We ran PBEsol calculations in Quantum ESPRESSO 7.5 for 12 crystals that contain osmium, and the table shows the resulting density of states near the Fermi level, volume per atom and density. No calculation was needed for the mean atomic mass, because it is set by the formula of each crystal.

| crystal | DOS within 0.2 eV of the Fermi level (states/eV per atom) | volume per atom (Å³) | mean atomic mass (u) | density (g/cm³) |
|---|---|---|---|---|
| OsPbAsP (P3m1) | 0.63 | 23.66 | 125.8 | 8.83 |
| NaSr2OsS6 (Fm-3m) | 0.88 | 22.02 | 58.1 | 4.38 |
| ZnOsAs2 (R3m) | 0.78 | 21.25 | 101.4 | 7.92 |
| OsSe2 (rutile) | 0.33 | 19.97 | 116.1 | 9.65 |
| TiOsSb (P31m) | 0.58 | 17.83 | 120.0 | 11.17 |
| OsS2 (rutile) | 0.28 | 17.04 | 84.8 | 8.26 |
| Nb3Os (Pm-3n) | 0.66 | 16.65 | 117.2 | 11.70 |
| OsSi (CsCl type) | 0.13 | 12.62 | 109.2 | 14.36 |
| Ni2OsSi (Heusler) | 1.05 | 11.67 | 83.9 | 11.94 |
| Li2NbOsN6 (R-3) | 0.57 | 11.65 | 38.1 | 5.43 |
| Na2NbOsO6 (R-3) | 0.41 | 11.56 | 42.5 | 6.11 |
| Na2VOsO6 (R-3) | 0.33 | 10.61 | 38.3 | 6.00 |

Looking at volume per atom and mean atomic mass side by side, most crystals with a larger volume per atom also show a higher mean atomic mass. An example that goes the other way: the volume per atom of NaSr2OsS6 (22.02 Å³) is larger than that of Nb3Os (16.65 Å³), and still NaSr2OsS6 has a lower mean atomic mass, 58.1 u compared with 117.2 u.